Table: mean nearest-neighbour distance, maximum zone-centre phonon frequency without LO shift and maximum atomic spin moment of crystals of two elements

The table below gives the mean nearest-neighbour distance, maximum zone-centre phonon frequency without LO shift and maximum atomic spin moment of 7 crystals of two elements, all calculated with PBE in the unnamed code.

| crystal | mean nearest-neighbour distance (Å) | max. phonon at Γ, no LO shift (cm⁻¹) | max. spin moment of an atom (μB) |
|---|---|---|---|
| Mn2Au (I4/mmm) | 2.713 | 252.91 | 3.354 |
| Cr2S3 (R-3) | 2.383 | 347.73 | 2.451 |
| MnSe (NiAs type) | 2.675 | 191.71 | 4.036 |
| Mn4P (Pm-3m) | 2.334 | 548.65 | 4.129 |
| MnTe2 (Fd-3m) | 2.691 | 228.56 | 3.154 |
| MnS (NiAs type) | 2.527 | 252.25 | 3.857 |
| Gd2O3 (P-3m1) | 2.324 | 452.20 | 6.775 |

Of all the crystals here, Mn4P has the highest maximum zone-centre phonon frequency without LO shift (548.65 cm⁻¹) and MnSe the lowest (191.71 cm⁻¹). There is a general tendency for the maximum zone-centre phonon frequency without LO shift to be lower where the mean nearest-neighbour distance is larger. Take Mn2Au and MnSe, which do not fit: the mean nearest-neighbour distance of Mn2Au is larger (2.713 Å, against 2.675 Å for MnSe), whilst its maximum zone-centre phonon frequency without LO shift is higher (252.91 cm⁻¹, against 191.71 cm⁻¹).